Density, formation energy and volume per atom of crystals that contain calcium

Calculations with PBEsol in GPAW 26.7.0 gave the density, formation energy and volume per atom of the 10 crystals that contain calcium listed here.

| crystal | structure | density (g/cm³) | formation energy (eV/atom) | volume per atom (Å³) |
|---|---|---|---|---|
| Ca3HfAs2C | P-6m2 | 4.6 | -0.4585 | 23.5 |
| Sr3CaHF7 | Amm2 | 3.9 | -3.5078 | 15.3 |
| Ca3SnH2 | Cmcm | 3.1 | -0.6775 | 21.3 |
| Ca2In | Pnma | 3.5 | -0.4009 | 30.8 |
| SrCaNb2O6 | Imm2 | 5.4 | -2.9141 | 12.5 |
| CaMgSO | R3m | 3.0 | -2.1658 | 15.5 |
| CaHfTiPbO6 | Pm | 7.2 | -2.8411 | 13.1 |
| Ca2Y2P2C | P-6m2 | 3.3 | -0.6396 | 24.0 |
| CaSiAs2 | I-42d | 3.9 | -0.5582 | 23.5 |
| CaAg3 | I4/mmm | 7.7 | -0.1752 | 19.5 |

The table showed a tendency for crystals of larger volume per atom to have a higher formation energy. The tendency did not hold for Ca2Y2P2C and CaAg3. With a larger volume per atom (24.0 Å³ against 19.5 Å³), Ca2Y2P2C nevertheless had the lower formation energy of the two (-0.6396 eV/atom against -0.1752 eV/atom). The 3 crystals that contain oxygen had a mean formation energy of -2.6403 eV/atom, the others a mean of -0.9168 eV/atom.